**Computed bulk modulus and volume per atom for crystals that contain rubidium**

The bulk modulus and volume per atom below are computed values. We got them with PET-OMAD-S in UPET, for 11 crystals that contain rubidium.

```
crystal,structure,bulk modulus (GPa),volume per atom (Å³)
RbKMg2F6,Fm-3m,73,13.07
Rb2IBrO6,R3m,20,18.12
RbNbS3,Amm2,43,23.52
CsRbCd8As6,P2/m,37,26.96
CsRb2Cl3,P-3m1,19,30.90
RbLaCl4,R-3m,40,31.03
RbSb2,cubic Laves,35,31.69
Cs2RbCl3,P-3m1,18,32.29
RbLi3I4,Pm-3m,18,33.98
RbCl,rock salt,16,35.01
Cs3RbI4,Pm-3m,9,54.00
```

Which crystal has the highest bulk modulus? That's RbKMg2F6, at 73 GPa. The lowest belongs to Cs3RbI4, at 9 GPa. Put the volume per atom next to the bulk modulus. Mostly, when one goes up, the other goes down. The trend isn't perfect. Compare RbLaCl4 with Rb2IBrO6. Volume per atom: 31.03 Å³ and 18.12 Å³. Bulk modulus: 40 GPa and 20 GPa. So RbLaCl4 has the larger volume per atom, but its bulk modulus is higher. Split the table. The 3 crystals that contain iodine have a mean bulk modulus of 16 GPa. The others have 35 GPa.